Point defects in crystals that contain sulfur: distance to the site's neighbours, change in volume per atom and density of states near the Fermi level

The table lists 11 point defects in crystals that contain sulfur with their distance to the site's neighbours, change in volume per atom and density of states near the Fermi level. All values were calculated with HSE06 in the unnamed plane-wave code.

| crystal | crystal structure | defect | mean distance to neighbours (Å) | change in volume (%) | DOS within 0.4 eV of the Fermi level (states/eV per atom) |
|---|---|---|---|---|---|
| Cu3SbS4 | I-42m | 25% N | 1.9632 | -11.65 | 0.42 |
| Ir3S8 | R-3 | Cl-doped, cell of 33 atoms | 2.4804 | 0.96 | 0.02 |
| Cu2GeS3 | Imm2 | Sb-doped, cell of 30 atoms | 2.5171 | 2.59 | 0.11 |
| TiS | NiAs type | Zr-doped, cell of 36 atoms | 2.5274 | 1.32 | 0.37 |
| CuAsS | Pnma | Sn-doped, cell of 48 atoms | 2.5932 | 0.92 | 0.11 |
| NbS | NiAs type | Sb-doped, cell of 48 atoms | 2.6320 | 1.81 | 0.49 |
| Nb3S4 | P6_3/m | Ti-doped, cell of 28 atoms | 2.6339 | 0.49 | 0.23 |
| Zr2S | CdI2 type | Se-doped, cell of 27 atoms | 2.6439 | 0.96 | 0.33 |
| V5S4 | I4/m | I-doped, cell of 27 atoms | 2.6511 | 2.79 | 0.41 |
| Cu3AsS4 | I-42m | I-doped, cell of 32 atoms | 2.6970 | 3.45 | 0.08 |
| ScS | rock salt | Te-doped, cell of 32 atoms | 2.8217 | 2.87 | 0.44 |

Sb-doped NbS has the highest density of states near the Fermi level in the table, 0.49 states/eV per atom. Cl-doped Ir3S8 has the lowest, 0.02 states/eV per atom. In this table, the density of states near the Fermi level and the distance to the site's neighbours show no clear relation. Group the crystals that contain copper. There are 4 of them, with a mean density of states near the Fermi level of 0.18 states/eV per atom. The others average 0.33 states/eV per atom.